Table of mean nearest-neighbour distance, band gap, bulk modulus and minimum optical phonon frequency for crystals of space group P-3m1 that contain phosphorus

We ran PBE calculations in VASP 6.6.1 for 6 crystals of space group P-3m1 that contain phosphorus, and the table gives their mean nearest-neighbour distance, band gap, bulk modulus and minimum optical phonon frequency.

\begin{tabular}{lrrrr}
\hline
crystal & mean nearest-neighbour distance (Å) & band gap (eV) & bulk modulus (GPa) & min. optical phonon at Γ (cm⁻¹) \\
\hline
ReMoP2 & 2.45 & 0.000 & 232.8 & 84.4 \\
AlSb2P3 & 2.69 & 0.000 & 83.1 & -59.0 \\
In6Sb5P & 2.99 & 0.000 & 50.2 & 29.6 \\
BaMg2P2 & 2.77 & 1.135 & 51.3 & 100.2 \\
CaCd2P2 & 2.71 & 0.821 & 57.1 & 74.1 \\
SrMg2P2 & 2.72 & 1.454 & 54.5 & 123.4 \\
\hline
\end{tabular}

Crystals with a higher minimum optical phonon frequency mostly have a larger band gap as well. The tendency does not hold for ReMoP2 and CaCd2P2. The minimum optical phonon frequency of ReMoP2 is higher, at 84.4 cm⁻¹ against 74.1 cm⁻¹, but its band gap is smaller: 0.000 eV against 0.821 eV.

With PBE, calculated band gaps tend to come out smaller than measured values. A quick reading aid for the table: negative entries are imaginary frequencies, and any such mode shows that the structure is not stable as given.